**Calculated maximum zone-centre phonon frequency without LO shift, bulk modulus, longitudinal speed of sound and elastic constant C13 of crystals that contain titanium**

The following values of maximum zone-centre phonon frequency without LO shift, bulk modulus, longitudinal speed of sound and elastic constant C13 were computed for 21 crystals that contain titanium. All calculations were performed with MACE-MPA-0 in MACE.

| crystal | max. phonon at Γ, no LO shift (cm⁻¹) | bulk modulus (GPa) | longitudinal speed of sound (km/s) | C13 (GPa) |
|---|---|---|---|---|
| TiTaNbC3 (P3m1) | 651.2 | 318.54 | 8.07 | 204.4 |
| Ti3C2N (P-3m1) | 683.6 | 281.41 | 10.44 | 157.0 |
| HfTi2Ta2N5 (R3m) | 533.8 | 277.82 | 6.00 | 238.3 |
| ZrHf2Ti2N5 (R-3m) | 494.5 | 259.67 | 6.87 | 181.8 |
| TiCo3Pt3Mo (P-4m2) | 247.8 | 241.54 | 5.38 | 177.8 |
| TiTa3Co8 (P-4m2) | 348.7 | 224.39 | 5.29 | 182.2 |
| TiAl3O6 (R3) | 687.8 | 215.01 | 9.44 | 119.2 |
| TiNb2Ru3 (P4/mmm) | 262.4 | 213.10 | 5.60 | 165.8 |
| Ti3N2 (R-3m) | 535.6 | 199.86 | 7.69 | 101.8 |
| TiO2 (rutile) | 760.6 | 198.57 | 9.02 | 139.0 |
| TiTaGe (P-62m) | 313.5 | 195.36 | 5.60 | 144.2 |
| TiTaNbNi9 (P4mm) | 243.7 | 191.50 | 5.48 | 151.5 |
| TiNbSiGeO8 (I-4m2) | 918.0 | 191.34 | 7.83 | 134.6 |
| TiCo6SiGe5 (P6mm) | 352.7 | 190.52 | 6.32 | 115.5 |
| Ti5AlRuC3 (R3m) | 659.0 | 173.13 | 7.39 | 95.2 |
| Ti2Co3Ag (R-3m) | 336.5 | 153.49 | 5.43 | 98.2 |
| Mg2TiSnO6 (R3) | 661.1 | 153.27 | 7.42 | 83.0 |
| TiZnN2 (I-42d) | 720.3 | 150.07 | 6.86 | 134.7 |
| Ti2Al5Ru (P4/mmm) | 328.3 | 133.40 | 6.76 | 100.6 |
| Ba2TiPbO6 (P4mm) | 685.2 | 106.57 | 5.20 | 66.7 |
| TiMnSb2 (P-3m1) | 195.5 | 59.03 | 3.96 | 55.2 |

- The elastic constant C13 ranges from 55.2 GPa for TiMnSb2 to 238.3 GPa for HfTi2Ta2N5.
- Crystals with a higher bulk modulus are generally found to have a higher elastic constant C13 as well, although the trend is not followed in every case.
- If TiAl3O6 is compared with TiTaNbNi9, the tendency is seen to be reversed. The bulk modulus of TiAl3O6 (215.01 GPa) is higher than that of TiTaNbNi9 (191.50 GPa), whereas its elastic constant C13 (119.2 GPa) is lower than that of TiTaNbNi9 (151.5 GPa).
- Although the bulk modulus is almost equal for Ti3C2N (281.41 GPa) and HfTi2Ta2N5 (277.82 GPa), a clear difference in elastic constant C13 is found, 157.0 GPa compared with 238.3 GPa.